## Table of formation energy, density and mean nearest-neighbour distance for crystals of three elements

The following table contains the formation energy, density and mean nearest-neighbour distance of 14 crystals of three elements. None of the values are measured. They were obtained from calculations with LDA in VASP. The column for mean atomic mass comes from the chemical formula alone and not from the calculations.

\begin{tabular}{lrrrr}
\hline
crystal & formation energy (eV/atom) & density (g/cm³) & mean atomic mass (u) & mean nearest-neighbour distance (Å) \\
\hline
Si2SnO6 (C222) & -2.583 & 3.1 & 30.1 & 1.6444 \\
TaVN2 (P-6) & -1.488 & 10.6 & 65.0 & 1.9626 \\
TaMo2N3 (P-6m2) & -0.987 & 11.4 & 69.1 & 2.1702 \\
Ta4Se7S (P3m1) & -0.881 & 8.9 & 109.1 & 2.5518 \\
ScNi2Sb (Heusler) & -0.616 & 8.3 & 71.0 & 2.6474 \\
NdAlGe (I4\_1md) & -0.614 & 6.4 & 81.3 & 2.6705 \\
TiVSi2 (Cmmm) & -0.481 & 4.9 & 38.7 & 2.4868 \\
Ta3MoC4 (Pm-3m) & -0.473 & 13.4 & 85.9 & 2.1994 \\
GaIn2N3 (P3m1) & -0.325 & 6.9 & 56.9 & 2.0279 \\
ReSeS (R3m) & -0.304 & 9.3 & 99.1 & 2.4248 \\
TaNb5Sb6 (Cm) & -0.193 & 9.3 & 114.7 & 2.7609 \\
InAuSe2 (P3m1) & -0.191 & 7.3 & 117.4 & 2.5589 \\
Si7SnC8 (F-43m) & -0.071 & 3.9 & 25.7 & 1.8932 \\
Li2P2C (I4/mmm) & 0.063 & 1.3 & 17.6 & 1.9974 \\
\hline
\end{tabular}

In this set, TaNb5Sb6 stands at the top in mean nearest-neighbour distance, with 2.7609 Å, and Si2SnO6 at the bottom, with 1.6444 Å. As a rule, though not without exceptions, the crystals whose mean nearest-neighbour distance is larger are also those whose mean atomic mass is higher. A case that does not fit is that of ScNi2Sb and ReSeS. The mean nearest-neighbour distance is 2.6474 Å for ScNi2Sb and 2.4248 Å for ReSeS, and the mean atomic mass is 71.0 u and 99.1 u, so the crystal with the larger mean nearest-neighbour distance here has the lower mean atomic mass. Little separates TaVN2 and Li2P2C in mean nearest-neighbour distance (1.9626 Å and 1.9974 Å), but their mean atomic mass clearly differs, at 65.0 u and 17.6 u respectively.